Calculated density, mean nearest-neighbour distance, band gap and effective electron mass for crystals of four elements

Below are the density, mean nearest-neighbour distance, band gap and effective electron mass of 8 crystals of four elements. They were calculated with CP2K, using PBEsol.

```json
[
  {"crystal": "ZnHgPbS3", "structure": "C2", "density (g/cm³)": 6.95, "mean nearest-neighbour distance (Å)": 2.50, "band gap (eV)": 0.37, "electron mass (mₑ)": 0.569},
  {"crystal": "CdPbSeS", "structure": "R3m", "density (g/cm³)": 7.29, "mean nearest-neighbour distance (Å)": 2.83, "band gap (eV)": 0.46, "electron mass (mₑ)": 0.206},
  {"crystal": "ZnCdHgS3", "structure": "C2", "density (g/cm³)": 6.41, "mean nearest-neighbour distance (Å)": 2.42, "band gap (eV)": 0.64, "electron mass (mₑ)": 0.211},
  {"crystal": "CsFeMo2O8", "structure": "P-3m1", "density (g/cm³)": 3.71, "mean nearest-neighbour distance (Å)": 1.91, "band gap (eV)": 1.00, "electron mass (mₑ)": 1.265},
  {"crystal": "BaCdSO", "structure": "Cmcm", "density (g/cm³)": 5.68, "mean nearest-neighbour distance (Å)": 2.45, "band gap (eV)": 1.45, "electron mass (mₑ)": 0.209},
  {"crystal": "KZr2AlO6", "structure": "Amm2", "density (g/cm³)": 3.14, "mean nearest-neighbour distance (Å)": 1.97, "band gap (eV)": 3.23, "electron mass (mₑ)": 0.629},
  {"crystal": "LuYCl5F", "structure": "I4mm", "density (g/cm³)": 3.04, "mean nearest-neighbour distance (Å)": 2.40, "band gap (eV)": 3.68, "electron mass (mₑ)": 0.629},
  {"crystal": "Ba4Si3GeO12", "structure": "P1", "density (g/cm³)": 4.51, "mean nearest-neighbour distance (Å)": 1.86, "band gap (eV)": 3.90, "electron mass (mₑ)": 0.477}
]
```

The largest effective electron mass was found for CsFeMo2O8, at 1.265 mₑ. The smallest effective electron mass belonged to CdPbSeS, at 0.206 mₑ. A larger effective electron mass generally went together with a lower density. ZnHgPbS3 was an exception when compared with BaCdSO. Its effective electron mass was larger, 0.569 mₑ against 0.209 mₑ, and yet its density was higher, 6.95 g/cm³ against 5.68 g/cm³. The 3 crystals that contain cadmium had a mean effective electron mass of 0.209 mₑ, the others one of 0.714 mₑ.